Calculated ionisation energy and electron affinity are tabulated for 13 films that contain aluminium. Calculations were done with PBE in CP2K 2026.2. The geometries used here come from an earlier relaxation with PBEsol.

<table>
<tr><th>crystal</th><th>crystal structure</th><th>film</th><th>ionisation energy (eV)</th><th>electron affinity (eV)</th></tr>
<tr><td>AlGaO3(001)</td><td>C2/m</td><td>22.2 Å</td><td>6.784</td><td>4.829</td></tr>
<tr><td>Al2In3SbAs4(010)</td><td>Cm</td><td>6.4 Å</td><td>5.039</td><td>4.728</td></tr>
<tr><td>InAlSb2(11-20)</td><td>R3m</td><td>6.7 Å</td><td>4.733</td><td>4.660</td></tr>
<tr><td>AlIn2Sb2As(100)</td><td>Imm2</td><td>6.6 Å</td><td>4.655</td><td>4.520</td></tr>
<tr><td>Al2AsP(11-20)</td><td>R3m</td><td>15.8 Å</td><td>5.585</td><td>4.497</td></tr>
<tr><td>AlIn2N3(010)</td><td>Imm2</td><td>5.1 Å</td><td>4.653</td><td>4.385</td></tr>
<tr><td>AlInP2(11-20)</td><td>R3m</td><td>8.0 Å</td><td>5.705</td><td>4.217</td></tr>
<tr><td>GaAlAs2(11-20)</td><td>R3m</td><td>16.1 Å</td><td>5.131</td><td>4.197</td></tr>
<tr><td>AlGa2As3(010)</td><td>Imm2</td><td>18.1 Å</td><td>5.044</td><td>4.175</td></tr>
<tr><td>Sc5Al3Ga2N10(11-20)</td><td>–</td><td>8 Å, Ga at the surface</td><td>3.720</td><td>3.136</td></tr>
<tr><td>ScAlO3(001)</td><td>Pnma</td><td>7.4 Å</td><td>6.606</td><td>2.873</td></tr>
<tr><td>AlBN2(11-20)</td><td>P3m1</td><td>5.7 Å</td><td>5.082</td><td>2.722</td></tr>
<tr><td>YAlN2(11-20)</td><td>P3m1</td><td>3.4 Å</td><td>3.693</td><td>1.914</td></tr>
</table>

The largest electron affinity is found for AlGaO3(001) (4.829 eV), the smallest for YAlN2(11-20) (1.914 eV). Knowing the ionisation energy of a crystal here says little about its electron affinity. For Sc5Al3Ga2N10(11-20) and YAlN2(11-20), the ionisation energy is nearly identical (3.720 eV, 3.693 eV), while the electron affinity is clearly different (3.136 eV, 1.914 eV).